## Crystals of space group P3m1 compared by formation energy, c-axis Drude plasma energy and basal-plane product of resistivity and mean free path

The table below gives the calculated formation energy, c-axis Drude plasma energy and basal-plane product of resistivity and mean free path of 7 crystals of space group P3m1, obtained with PBEsol in GPAW.

| crystal | formation energy (eV/atom) | c-axis Drude plasma energy (eV) | basal-plane product of resistivity and mean free path (×10⁻¹⁶ Ω m²) |
|---|---|---|---|
| HfMoCO | -1.027 | 0.92 | 16.6 |
| TaNbN | -0.961 | 6.38 | 10.7 |
| HfTiWC3 | -0.643 | 4.22 | 14.2 |
| TaWMo | -0.098 | 7.52 | 8.7 |
| AlCoCu | -0.017 | 5.42 | 8.5 |
| Cu2AgRh | 0.132 | 5.01 | 6.7 |
| AgRhIr2 | 0.149 | 5.68 | 5.2 |

On the whole, the formation energy is lower where the basal-plane product of resistivity and mean free path is larger. The tendency does not hold for HfTiWC3 against TaNbN: the basal-plane product of resistivity and mean free path is larger for HfTiWC3 (14.2 ×10⁻¹⁶ Ω m² against 10.7 ×10⁻¹⁶ Ω m²), whereas its formation energy is higher (-0.643 eV/atom against -0.961 eV/atom). AgRhIr2 has the highest formation energy in the table (0.149 eV/atom), and HfMoCO the lowest formation energy (-1.027 eV/atom).